The table below lists net spin moment per atom and volume per atom for 17 crystals of space group P6_3mc, all calculated at the PBE level with VASP 6.6.1.

```
crystal	net moment per atom (μB)	volume per atom (Å³)
Li2MnCr3O8	0.786	9.69
Li2Fe3TeO8	0.938	10.84
Li2MnMo3O8	0.357	10.87
Nb2VCo6Ni3	0.641	12.16
Nb2CrFeCo8	1.200	12.29
Nb2Co9Mo	0.858	12.30
Nb2VFe9	1.082	12.54
NiCu4Sn	0.000	13.57
HfCrAlC	0.207	13.84
Y3Ga3Fe8Sn	0.874	16.16
Y3Mn8Pb4	1.057	19.42
In3Cd8Co	0.008	23.39
Lu8MnZn3	0.106	23.56
Na6MnSi3P	0.000	24.42
Y8In3Co	0.000	27.49
La8Al3Ni	0.000	29.51
Sr4Ca3Ni3	0.000	31.84
```

Looking across the table, net spin moment per atom tends to fall as volume per atom rises, although the trend is not strict. The trend does not hold for Y3Mn8Pb4 and Li2MnMo3O8. Although Y3Mn8Pb4 has the larger volume per atom (19.42 Å³ against 10.87 Å³), its net spin moment per atom is larger: 1.057 μB against 0.357 μB. Nb2VFe9 and Li2MnCr3O8 also go against the tendency. Although the volume per atom of Nb2VFe9 is larger (12.54 Å³ against 9.69 Å³), its net spin moment per atom of 1.082 μB is larger than the 0.786 μB found for Li2MnCr3O8.